## Gap between filled and empty levels and defect formation energy of selenium vacancies

The following table contains calculated values of gap between filled and empty levels and defect formation energy for 8 selenium vacancies. The calculations were carried out in GPAW 26.7.0 with PBEsol.

```
crystal	crystal structure	defect	gap between filled and empty levels (eV)	defect formation energy (eV)
Cd3Hg3TeSe5	P3m1	Se vacancy (site 5 of 5), cell of 35 atoms	0.00	1.7
Zn2SeS	R3m	Se vacancy, cell of 27 atoms	2.09	3.1
Sb4Te3Se2S	–	Se vacancy (3-fold site), sheet, cell of 19 atoms	0.14	1.4
Cd4TeSe3	P-43m	Se vacancy, cell of 31 atoms	1.04	2.6
MgSe	wurtzite	Se vacancy, cell of 35 atoms	1.82	1.5
Al2TeSe	–	Se vacancy, sheet, cell of 35 atoms	0.91	3.6
Ga2Se3	I4_1md	Se vacancy (3-fold site), cell of 39 atoms	1.45	1.0
Cd3HgSe4	R3m	Se vacancy (site 1 of 4), cell of 31 atoms	0.50	2.9
```

No clear relation between gap between filled and empty levels and defect formation energy can be seen in this table. A mean gap between filled and empty levels of 0.52 eV is found for the 4 crystals that contain tellurium, and one of 1.46 eV for all the others. The largest gap between filled and empty levels in the table is found for the Se vacancy in Zn2SeS (2.09 eV), and the smallest gap between filled and empty levels for the Se vacancy in Cd3Hg3TeSe5 (0.00 eV). All defects considered here are neutral. Their energies refer to atoms exchanged with the pure elements.